Table of elastic constant C13, maximum zone-centre phonon frequency without LO shift and elastic constant C12 for crystals of space group R-3m that contain tellurium

The table lists 19 crystals of space group R-3m that contain tellurium with their elastic constant C13, maximum zone-centre phonon frequency without LO shift and elastic constant C12. We calculate all values with MACE-MPA-0 in MACE.

| crystal | C13 (GPa) | max. phonon at Γ, no LO shift (cm⁻¹) | C12 (GPa) |
|---|---|---|---|
| Eu2TeO | 39.2 | 210.00 | 53.6 |
| ZnPbTe2 | 34.7 | 111.88 | 43.7 |
| Rh3Pb2Te2 | 45.6 | 201.84 | 43.8 |
| LiSbTe2 | 16.2 | 196.91 | 17.0 |
| In2TeS | 23.6 | 106.85 | 25.0 |
| K4TeSe | 8.3 | 124.84 | 6.7 |
| CsTe2Se6 | 17.4 | 193.73 | 12.0 |
| HgPbTe2 | 32.2 | 94.10 | 44.6 |
| HfSn3Te8 | 13.4 | 146.44 | 15.8 |
| CdPb3Te4 | 30.2 | 128.72 | 32.9 |
| SrMgTe2 | 25.0 | 207.98 | 28.6 |
| Pb5Te4Se | 30.4 | 151.09 | 22.1 |
| Zn2TeSe | 40.4 | 151.82 | 40.1 |
| Na2Li2TeO | 25.9 | 424.36 | 40.5 |
| ZnCoTe2 | 46.2 | 191.64 | 40.0 |
| ZnPb3Te4 | 32.3 | 127.31 | 52.5 |
| BaSnTe2 | 25.1 | 111.54 | 17.0 |
| EuZnTe2 | 31.2 | 114.48 | 46.1 |
| Ga2TeS | 47.8 | 152.70 | 52.1 |

HgPbTe2 shows the lowest maximum zone-centre phonon frequency without LO shift, 94.10 cm⁻¹. Na2Li2TeO shows the highest, 424.36 cm⁻¹. We find no clear link between the maximum zone-centre phonon frequency without LO shift and the elastic constant C13 in these crystals.